The following table contains the calculated mean nearest-neighbour distance and reflectance at 589 nm for 8 crystals that contain sulfur. All values were obtained with r2SCAN in VASP. Whether all of these crystals can actually be made was not addressed by the calculations, and some of them exist only on paper.

```
crystal,mean nearest-neighbour distance (Å),reflectance at 589 nm (%)
Ga2InAgS4 (I4/m),2.4301,23.77
ZnCuS2 (P3m1),2.2792,4.37
AlAg2BS4 (I-4),2.1354,20.58
Ga2S3 (Cc),2.2469,19.65
Sc2CuAgS4 (I-4),2.3847,29.95
CaWS4 (I4_1/a),2.3255,33.43
ScAg2BiS4 (P2/m),2.6905,42.51
AlCuS2 (I-42d),2.2722,20.70
```

When the crystals were compared pairwise, the one with the higher reflectance at 589 nm usually also had the larger mean nearest-neighbour distance. Compared with ZnCuS2, AlAg2BS4 had a higher reflectance at 589 nm (20.58 % against 4.37 %) but a smaller mean nearest-neighbour distance (2.1354 Å against 2.2792 Å), contrary to the trend.